Notes on crystals that contain beryllium: formation energy and minimum direct gap

The table lists 11 crystals that contain beryllium with their formation energy and minimum direct gap. All values were calculated with PBE in GPAW 26.7.0.

```
crystal,structure,formation energy (eV/atom),minimum direct gap (eV)
BeSiN2,Pna2_1,-1.1534,5.28
BeSe,zinc blende,-0.8014,4.19
Zn3Be3Se2S4,Cm,-0.8460,2.85
Mg2BeSeS2,P3m1,-1.1241,2.52
CaBeS4,P2_1/c,-0.7843,2.13
ZnBeSe2,P3m1,-0.7053,2.12
MgBeS4,P2_1/c,-0.6485,2.10
ZnBeTeSe,R3m,-0.5609,1.40
BeSiAs2,I-42d,-0.2138,1.09
BeCd3Se2S2,P3m1,-0.6129,1.01
BeCdTeSe,Pmm2,-0.4737,0.96
```

The minimum direct gap spans a range from 0.96 eV for BeCdTeSe to 5.28 eV for BeSiN2. The formation energy and the minimum direct gap tend to move in opposite directions. Where the formation energy is higher, the minimum direct gap is mostly smaller. BeSe is an exception. Its formation energy is higher than that of Mg2BeSeS2 (−0.8014 eV/atom against −1.1241 eV/atom). Yet its minimum direct gap, 4.19 eV, is larger than that of Mg2BeSeS2, 2.52 eV.

The results say nothing about whether every crystal here can be made. Several may exist only on paper.